Crystals that contain rhodium: densities of states near the Fermi level

For 11 crystals that contain rhodium I give here the densities of states near the Fermi level. The values come from my own calculations with r2SCAN, run in VASP 6.6.1. The structures used here had been relaxed beforehand with PBE, not with the method of the calculations themselves. The mean atomic mass in the table is not a result of the calculations. It follows directly from the formula.

| crystal | structure | DOS within 0.2 eV of the Fermi level (states/eV per atom) | mean atomic mass (u) |
|---|---|---|---|
| Ba2Rh2N3F3 | Fmm2 | 0.404 | 57.9 |
| RhIrO4 | Cmmm | 0.531 | 59.9 |
| Al3PtRh2 | Cmmm | 0.247 | 80.3 |
| CuRh | Pmma | 0.861 | 83.2 |
| LaRh2As2 | P4/nmm | 0.658 | 98.9 |
| RhRu | R-3m | 1.015 | 102.0 |
| TaNbRhRu5 | Pmm2 | 1.045 | 110.3 |
| Rh6GePb | P-6m2 | 0.792 | 112.2 |
| Cd2RhW | Heusler | 1.985 | 127.9 |
| Pt2RhTe6 | C2/m | 0.215 | 139.9 |
| RhPb2 | I4/mcm | 0.525 | 172.4 |

The highest density of states near the Fermi level in the table belongs to Cd2RhW (1.985 states/eV per atom), the lowest to Pt2RhTe6 (0.215 states/eV per atom). Knowing the density of states near the Fermi level of a crystal in this table tells little about its mean atomic mass. RhIrO4 and RhPb2 have nearly the same density of states near the Fermi level, 0.531 states/eV per atom and 0.525 states/eV per atom, but clearly different mean atomic masses: 59.9 u and 172.4 u.